### Point defects in crystals that contain gallium and their calculated maximum shift of a host atom and defect formation energy

We calculated the maximum shift of a host atom and defect formation energy of 10 point defects in crystals that contain gallium using MACE-MPA-0 as implemented in MACE 0.3.16, and the results are collected in the following table.

| crystal | crystal structure | defect | max. shift of a host atom (Å) | defect formation energy (eV) |
|---|---|---|---|---|
| Ga2Cd3O6 | R3m | Cu interstitial, cell of 34 atoms | 2.061 | 0.30 |
| AlGaIn2O6 | R3 | H interstitial, cell of 41 atoms | 0.364 | 0.37 |
| Ga2CdGeN4 | I-4 | Ge-on-Cd antisite, cell of 32 atoms | 0.265 | 0.58 |
| GaIn2Sb3 | P3m1 | In vacancy (site 1 of 2), cell of 23 atoms | 0.359 | 1.23 |
| Ga5BP6 | P3m1 | B-on-Ga antisite (site 2 of 5), cell of 36 atoms | 0.298 | 1.24 |
| Ga5CuSe8 | P-42m | Cu-on-Ga antisite (site 2 of 2), cell of 28 atoms | 0.082 | 1.27 |
| GaIn5As2P4 | Cm | P interstitial, cell of 25 atoms | 1.217 | 2.02 |
| Ga5In2As7 | Cm | Ga vacancy (site 3 of 5), cell of 27 atoms | 0.270 | 2.21 |
| GaFe3Ge2 | P6/mmm | Ge vacancy, cell of 35 atoms | 0.104 | 2.37 |
| RbHf2GaO6 | P4/mmm | Ga-on-Hf antisite, cell of 30 atoms | 0.066 | 6.73 |

- The defect formation energy tends to decrease as the maximum shift of a host atom increases, so that crystals whose maximum shift of a host atom is larger mostly show a lower defect formation energy.
- For the P interstitial in GaIn5As2P4 and the Ge-on-Cd antisite in Ga2CdGeN4 the tendency does not hold. With 1.217 Å, the maximum shift of a host atom of the P interstitial in GaIn5As2P4 is larger than the 0.265 Å of the Ge-on-Cd antisite in Ga2CdGeN4, yet its defect formation energy, 2.02 eV, is higher than 0.58 eV.
- Among the crystals in the table, the Ga-on-Hf antisite in RbHf2GaO6 has the highest defect formation energy (6.73 eV), whereas the Cu interstitial in Ga2Cd3O6 has the lowest (0.30 eV).

Defect energies are for neutral defects and for atoms exchanged with the pure elements.